# Calculated layer spacing, energy above the bulk and band gap of sheets that contain selenium

Calculated values of layer spacing, energy above the bulk and band gap follow for 19 sheets that contain selenium. Method: PBE+D3(BJ). Program: VASP.

```json
[
  {"crystal": "Y2Se3", "form": "2 layers", "layer spacing (Å)": 9.492, "energy above the bulk (J/m²)": 0.33, "band gap (eV)": 1.80},
  {"crystal": "Sn5SeS9", "form": "2 layers", "layer spacing (Å)": 5.865, "energy above the bulk (J/m²)": 0.35, "band gap (eV)": 1.11},
  {"crystal": "Sn5Se7S3", "form": "2 layers", "layer spacing (Å)": 5.992, "energy above the bulk (J/m²)": 0.37, "band gap (eV)": 0.74},
  {"crystal": "Pt4SeS7", "form": "2 layers", "layer spacing (Å)": 4.842, "energy above the bulk (J/m²)": 0.62, "band gap (eV)": 0.70},
  {"crystal": "SnSe2", "form": "4 layers", "layer spacing (Å)": 6.021, "energy above the bulk (J/m²)": 0.37, "band gap (eV)": 0.56},
  {"crystal": "Bi2Se3", "form": "2 layers", "layer spacing (Å)": 9.512, "energy above the bulk (J/m²)": 0.41, "band gap (eV)": 0.49},
  {"crystal": "SiSeS", "form": "2 layers", "layer spacing (Å)": 5.894, "energy above the bulk (J/m²)": 0.39, "band gap (eV)": 0.44},
  {"crystal": "Bi2Se2S", "form": "3 layers", "layer spacing (Å)": 9.409, "energy above the bulk (J/m²)": 0.40, "band gap (eV)": 0.41},
  {"crystal": "GeSn3Se7S", "form": "2 layers", "layer spacing (Å)": 5.984, "energy above the bulk (J/m²)": 0.37, "band gap (eV)": 0.35},
  {"crystal": "Zr2TeSeS2", "form": "2 layers", "layer spacing (Å)": 6.144, "energy above the bulk (J/m²)": 0.44, "band gap (eV)": 0.00},
  {"crystal": "HfSnSe4", "form": "3 layers", "layer spacing (Å)": 6.118, "energy above the bulk (J/m²)": 0.40, "band gap (eV)": 0.00},
  {"crystal": "Pt4TeSe4S3", "form": "2 layers", "layer spacing (Å)": 9.752, "energy above the bulk (J/m²)": 0.72, "band gap (eV)": 0.00},
  {"crystal": "CoSe", "form": "2 layers", "layer spacing (Å)": 5.312, "energy above the bulk (J/m²)": 0.71, "band gap (eV)": 0.00},
  {"crystal": "GaTlSeS", "form": "4 layers", "layer spacing (Å)": 8.028, "energy above the bulk (J/m²)": 0.34, "band gap (eV)": 0.00},
  {"crystal": "ZrHfTe2Se2", "form": "3 layers", "layer spacing (Å)": 6.375, "energy above the bulk (J/m²)": 0.49, "band gap (eV)": 0.00},
  {"crystal": "TaWSe2S2", "form": "2 layers", "layer spacing (Å)": 6.246, "energy above the bulk (J/m²)": 0.60, "band gap (eV)": 0.00},
  {"crystal": "HfVTe2Se2", "form": "2 layers", "layer spacing (Å)": 6.332, "energy above the bulk (J/m²)": 0.55, "band gap (eV)": 0.00},
  {"crystal": "HfPtTeSe3", "form": "2 layers", "layer spacing (Å)": 6.162, "energy above the bulk (J/m²)": 0.51, "band gap (eV)": 0.00},
  {"crystal": "Ni2TeSe", "form": "4 layers", "layer spacing (Å)": 6.224, "energy above the bulk (J/m²)": 0.80, "band gap (eV)": 0.00}
]
```

In this set, the layer spacing does not follow the band gap in any clear way. The layer spacing ranges from 4.842 Å for Pt4SeS7 to 9.752 Å for Pt4TeSe4S3.